We calculated the band gaps of 11 crystals that contain gallium with r2SCAN, using VASP 6.6.1. The table collects the results. Before these calculations, the structures had been relaxed with PBEsol. The mean atomic mass is not a calculated result. It follows from the formula.

```
crystal     structure  band gap (eV)  mean atomic mass (u)
Ga2O3            Cmcm          2.150                    37
Ga4InSbAs4        R3m          0.000                    82
Sc2GaIn2N5        R3m          1.448                    46
Ga4C3            R-3m          0.515                    45
Al2GaBN4         P3m1          3.997                    24
GaSb2As3        I-4m2          0.000                    90
Al7GaN8            Cm          4.465                    23
Al2GaInP4         R3m          1.521                    45
Ga2BAs3         I-4m2          0.796                    63
GaAlP2            R3m          1.884                    40
Ti6GaIn         P-6m2          0.000                    59
```

Crystals with a higher mean atomic mass mostly have a smaller band gap. Ga4C3 and Sc2GaIn2N5 are one counterexample. The mean atomic mass of Sc2GaIn2N5 (46 u) is higher than that of Ga4C3 (45 u), but the band gap of Sc2GaIn2N5 (1.448 eV) is larger than that of Ga4C3 (0.515 eV). Mean band gap: 3.303 eV for the 3 crystals that contain nitrogen, 0.858 eV for all others.